### Change in volume per atom and gap between filled and empty levels of point defects in crystals that contain oxygen

I calculated the change in volume per atom and gap between filled and empty levels of 10 point defects in crystals that contain oxygen with r2SCAN+D3(BJ), using the unnamed plane-wave code, and collect the results in the table below.

<table>
<tr><th>crystal</th><th>crystal structure</th><th>defect</th><th>change in volume (%)</th><th>gap between filled and empty levels (eV)</th></tr>
<tr><td>TiO2</td><td>I4_1/amd</td><td>Sc-doped, cell of 30 atoms</td><td>1.8</td><td>0.000</td></tr>
<tr><td>Ba2ZrO4</td><td>I4/mmm</td><td>Cs-doped, cell of 35 atoms</td><td>1.0</td><td>0.000</td></tr>
<tr><td>SiO2</td><td>P4_2/mnm</td><td>Be-doped, cell of 48 atoms</td><td>0.0</td><td>0.000</td></tr>
<tr><td>K3Ta2NbO9</td><td>P4/mmm</td><td>Cl-doped, cell of 60 atoms</td><td>2.0</td><td>0.000</td></tr>
<tr><td>BaO</td><td>NiAs type</td><td>Rb-doped, cell of 36 atoms</td><td>0.3</td><td>0.000</td></tr>
<tr><td>InCuO2</td><td>R-3m</td><td>3.12% S</td><td>1.7</td><td>0.714</td></tr>
<tr><td>NiO2</td><td>CdI2 type</td><td>Pd-doped, cell of 54 atoms</td><td>1.0</td><td>1.255</td></tr>
<tr><td>MgZnO2</td><td>P-4m2</td><td>Sn-doped, cell of 32 atoms</td><td>3.4</td><td>1.667</td></tr>
<tr><td>YTaO4</td><td>P2/c</td><td>12.5% Se</td><td>17.5</td><td>3.376</td></tr>
<tr><td>YGaO3</td><td>P6_3cm</td><td>Al-doped, cell of 30 atoms</td><td>-0.9</td><td>3.813</td></tr>
</table>

Across this set, the change in volume per atom does not follow the gap between filled and empty levels in any clear way.